## Calculated maximum atomic spin moment and gap between filled and empty levels for point defects in crystals that contain nickel

Below are the maximum atomic spin moment and gap between filled and empty levels for 18 point defects in crystals that contain nickel, calculated with HSE06 as implemented in VASP. These calculations start from structures that had already been relaxed with PBEsol.

```
crystal     crystal structure                                              defect  max. spin moment of an atom (μB)  gap between filled and empty levels (eV)
NiO2                        –                 Ni vacancy, sheet, cell of 35 atoms                             0.613                                      0.38
BaNiO3                 P6_3mc                          Au-doped, cell of 30 atoms                             0.804                                      1.26
MgNiO3                    R-3                         O vacancy, cell of 39 atoms                             0.820                                      2.31
Na2NiO2                  Immm     25% Al, −0.5% biaxial strain in the (100) plane                             1.167                                      0.88
NiCN2                    Cmcm                          As-doped, cell of 32 atoms                             1.563                                      1.60
RbNiCl3              P6_3/mmc                        Ni vacancy, cell of 29 atoms                             1.587                                      0.26
NiO                      R-3m                          Si-doped, cell of 64 atoms                             1.614                                      2.07
ZnNi3O4                  R-3m                        Zn vacancy, cell of 31 atoms                             1.680                                      0.00
GeNi2O4                spinel                          Sb-doped, cell of 28 atoms                             1.694                                      0.53
Ni2SiO4                spinel                                              25% Ga                             1.698                                      0.00
V2NiTe2O10                P-1  O vacancy (next to 1 Te and 2 V), cell of 29 atoms                             1.707                                      1.93
MgNi4O8                  R-3m                          Co-doped, cell of 26 atoms                             1.707                                      0.00
NiAs2O4              P4_2/mbc                        As vacancy, cell of 27 atoms                             1.725                                      1.11
Mg3NiF8                  P2/m                                             6.25% O                             1.794                                      2.74
NiWO4                    P2/c                          Fe-doped, cell of 24 atoms                             3.635                                      1.18
Ta2NiO6              P4_2/mnm                          Fe-doped, cell of 36 atoms                             3.676                                      1.89
MnNiCl4                     –                                     16.7% In, sheet                             4.551                                      0.07
MnNi3F8                  P2/m   Mn-on-Ni antisite (site 1 of 2), cell of 24 atoms                             4.614                                      4.24
```

Comparing the gap between filled and empty levels with the maximum atomic spin moment row by row, no consistent pattern shows up.